This table holds calculated values for 8 point defects in crystals that contain silicon. It gives their maximum shift of a host atom and outward shift of the neighbours. MACE-MPA-0+D3(BJ) in MACE was used.

```json
[
  {"crystal": "TiSi3O8", "crystal structure": "Cmmm", "defect": "Ti-on-Si antisite (site 2 of 2), cell of 24 atoms", "max. shift of a host atom (Å)": 0.162, "mean outward shift of neighbours (Å)": 0.11},
  {"crystal": "Si3GeO8", "crystal structure": "Pmmm", "defect": "Si vacancy (site 2 of 3), cell of 35 atoms", "max. shift of a host atom (Å)": 0.118, "mean outward shift of neighbours (Å)": 0.10},
  {"crystal": "HfSiO4", "crystal structure": "Cmmm", "defect": "O vacancy (next to 1 Hf and 2 Si), cell of 23 atoms", "max. shift of a host atom (Å)": 0.338, "mean outward shift of neighbours (Å)": 0.28},
  {"crystal": "SiC", "crystal structure": "P6_3mc", "defect": "C vacancy (site 1 of 3), cell of 47 atoms", "max. shift of a host atom (Å)": 0.076, "mean outward shift of neighbours (Å)": -0.06},
  {"crystal": "Co4Si3Ge", "crystal structure": "R3", "defect": "Co vacancy (next to 6 Co, 1 Ge and 6 Si), cell of 31 atoms", "max. shift of a host atom (Å)": 0.169, "mean outward shift of neighbours (Å)": -0.04},
  {"crystal": "SiGe5N8", "crystal structure": "Pm", "defect": "N vacancy (site 4 of 8), cell of 27 atoms", "max. shift of a host atom (Å)": 0.152, "mean outward shift of neighbours (Å)": -0.12},
  {"crystal": "Si3N4", "crystal structure": "I-43d", "defect": "Si vacancy, cell of 27 atoms", "max. shift of a host atom (Å)": 0.215, "mean outward shift of neighbours (Å)": 0.15},
  {"crystal": "Si3H", "crystal structure": "–", "defect": "H vacancy, sheet, cell of 31 atoms", "max. shift of a host atom (Å)": 0.147, "mean outward shift of neighbours (Å)": -0.15}
]
```

The largest value of the outward shift of the neighbours is 0.28 Å, for the O vacancy in HfSiO4. The smallest is −0.15 Å, for the H vacancy in Si3H. Crystals with a larger outward shift of the neighbours mostly have a larger maximum shift of a host atom. One exception is the Si vacancy in Si3GeO8. It has a larger outward shift of the neighbours than the N vacancy in SiGe5N8 (0.10 Å against −0.12 Å), but a smaller maximum shift of a host atom (0.118 Å against 0.152 Å).